## Calculated density, lattice parameter a, density of states near the Fermi level and formation energy of crystals of space group I-4m2 that contain platinum

Using GPAW 26.7.0, the density, lattice parameter a, density of states near the Fermi level and formation energy of 11 crystals of space group I-4m2 that contain platinum were calculated with PBE. The results are set out in the table below.

```
crystal,density (g/cm³),a (Å),DOS within 0.2 eV of the Fermi level (states/eV per atom),formation energy (eV/atom)
FeCoPt2,15.2,3.802,0.9,-0.13
AlCuPt2,13.8,3.793,0.4,-0.53
NiPtGe,11.7,3.869,0.3,-0.29
PdPtSi,11.6,4.092,0.4,-0.66
HfPtRuSi2,11.2,3.971,0.4,-0.75
ZrPtRuSi2,9.3,3.975,0.4,-0.84
LaFePtGe2,9.3,4.322,0.9,-0.66
LaFePtSn2,9.1,4.601,0.9,-0.49
LaGa2FePt,9.1,4.255,1.0,-0.57
TiPtRuSi2,8.6,3.945,0.5,-0.60
LaFePtSi2,8.5,4.096,0.6,-0.81
```

Looking down the column for lattice parameter a, we find the largest value for LaFePtSn2 (4.601 Å) and the smallest for AlCuPt2 (3.793 Å). There is a tendency for lattice parameter a and density to run in opposite directions: a larger lattice parameter a generally comes with a lower density. Compare LaFePtGe2 with TiPtRuSi2. The lattice parameter a of LaFePtGe2 is 4.322 Å, that of TiPtRuSi2 3.945 Å, and yet the density of LaFePtGe2 (9.3 g/cm³) is higher than that of TiPtRuSi2 (8.6 g/cm³). With a lattice parameter a of 4.092 Å, PdPtSi is very close to LaFePtSi2, at 4.096 Å. The density is another matter: 11.6 g/cm³ for PdPtSi, 8.5 g/cm³ for LaFePtSi2.